This log entry collects the density and mean nearest-neighbour distance of 17 crystals of space group P2/m that contain ruthenium, calculated at the MACE-MPA-0 level in MACE. For reference, the mean atomic mass is read off the formula rather than calculated.

| crystal | density (g/cm³) | mean atomic mass (u) | mean nearest-neighbour distance (Å) |
|---|---|---|---|
| Ta3Ru5W2 | 15.03 | 142 | 2.634 |
| Ni2Pt3Ru5 | 14.43 | 121 | 2.587 |
| NiPtRu2 | 13.80 | 114 | 2.676 |
| TiTa5Ru6 | 13.64 | 130 | 2.661 |
| Co4PdPt2Ru | 12.94 | 104 | 2.624 |
| Co4NiPtRu2 | 11.47 | 86 | 2.543 |
| RuOsAs4 | 9.53 | 98 | 2.451 |
| Ti3Nb2Ru5 | 9.15 | 83 | 2.658 |
| RuMoTe2Se2 | 7.78 | 102 | 2.559 |
| TiIrRu2O8 | 7.19 | 48 | 1.982 |
| Al5Ni2Ru3 | 7.07 | 56 | 2.532 |
| Cr3RuAs4 | 7.06 | 70 | 2.529 |
| Co2PtRuSi8 | 6.17 | 53 | 2.335 |
| TiRu3O8 | 6.05 | 40 | 1.974 |
| Al6CoCu4Ru | 5.78 | 48 | 2.491 |
| Co2PdRuSi8 | 5.34 | 46 | 2.331 |
| Co2NiRuSi8 | 5.11 | 42 | 2.330 |

NiPtRu2 has the largest mean nearest-neighbour distance of the set, 2.676 Å, while the smallest mean nearest-neighbour distance is that of TiRu3O8, 1.974 Å. Sorting by mean nearest-neighbour distance roughly sorts by mean atomic mass as well, with a larger mean nearest-neighbour distance usually meaning a higher mean atomic mass. Not every pair follows the tendency. The mean nearest-neighbour distance of NiPtRu2 is larger than that of Ta3Ru5W2 (2.676 Å versus 2.634 Å), while its mean atomic mass of 114 u is lower than the 142 u of Ta3Ru5W2. Down one group of the periodic table: Co2NiRuSi8 2.330 Å, Co2PdRuSi8 2.331 Å, Co2PtRuSi8 2.335 Å. The mean nearest-neighbour distance goes up with each step. A pair worth recording: Ta3Ru5W2 and Ti3Nb2Ru5, nearly matched in mean nearest-neighbour distance (2.634 Å, 2.658 Å) but clearly apart in mean atomic mass (142 u, 83 u).